Crystals of three elements compared by elastic constant C33, Debye temperature and elastic constant C12

Listed below are 11 crystals of three elements with their elastic constant C33, Debye temperature and elastic constant C12, each worked out in UPET with PET-OMAD-S.

| crystal | C33 (GPa) | elastic Debye temperature (K) | C12 (GPa) |
|---|---|---|---|
| CsGeBr3 (R3m) | 20 | 148 | 8 |
| InTlS2 (I4/mcm) | 95 | 167 | 15 |
| GePb2Se3 (P-3m1) | 73 | 203 | 26 |
| Ga3AlAs4 (R3m) | 130 | 321 | 40 |
| CaAl2Ga2 (P-3m1) | 58 | 261 | 40 |
| YScN2 (I4_1/amd) | 374 | 702 | 78 |
| BaW2O6 (P-31m) | 70 | 237 | 95 |
| LuCo3B2 (P6/mmm) | 340 | 519 | 110 |
| AlIn2N3 (P-3m1) | 410 | 582 | 131 |
| VMoN2 (R-3m) | 387 | 518 | 205 |
| ZrWN (P4/nmm) | 187 | 298 | 234 |

Of all the crystals in the table, ZrWN has the highest elastic constant C12 at 234 GPa, while CsGeBr3 has the lowest elastic constant C12 at 8 GPa. If you sort the crystals by elastic constant C12, the elastic constant C33 generally climbs along with it, if not at every single step. CaAl2Ga2 goes against this: its elastic constant C12 is higher than that of InTlS2 (40 GPa against 15 GPa), yet its elastic constant C33 is lower (58 GPa against 95 GPa).